Table of crystals that contain boron with formation energy and maximum atomic spin moment

The following table holds formation energy and maximum atomic spin moment of 10 crystals that contain boron, as computed with PBE+U in VASP. The mean atomic mass follows from the formula of each crystal and is no output of the calculations.

```
crystal,structure,formation energy (eV/atom),mean atomic mass (u),max. spin moment of an atom (μB)
Gd5Fe2B6,R-3m,-0.434,74,7.0
GdFe12B6,R-3m,-0.289,47,7.0
GdRu2B2,Fddd,-0.506,76,6.9
Eu3Pt7B2,R-3m,-0.800,154,6.7
MnFe2B2O6,Pnnm,-2.236,26,4.6
Mn3Co3B4O12,R3,-2.206,26,4.6
CaMnBO4,Ccc2,-2.682,24,3.9
Sr2CrB2O7,P-42_1m,-2.852,30,2.0
NiB2O4F,P3_2,-2.207,20,1.7
CsVB2O6,Pmn2_1,-2.624,30,0.0
```

Averaged over the 6 crystals that contain oxygen, the maximum atomic spin moment is 2.8 μB, against 6.9 μB for the rest. The maximum atomic spin moment and the formation energy tend to rise together here: a larger maximum atomic spin moment usually comes with a higher formation energy. CaMnBO4 and NiB2O4F do not fit the tendency. With the larger maximum atomic spin moment (3.9 μB against 1.7 μB), CaMnBO4 still has the lower formation energy (-2.682 eV/atom against -2.207 eV/atom).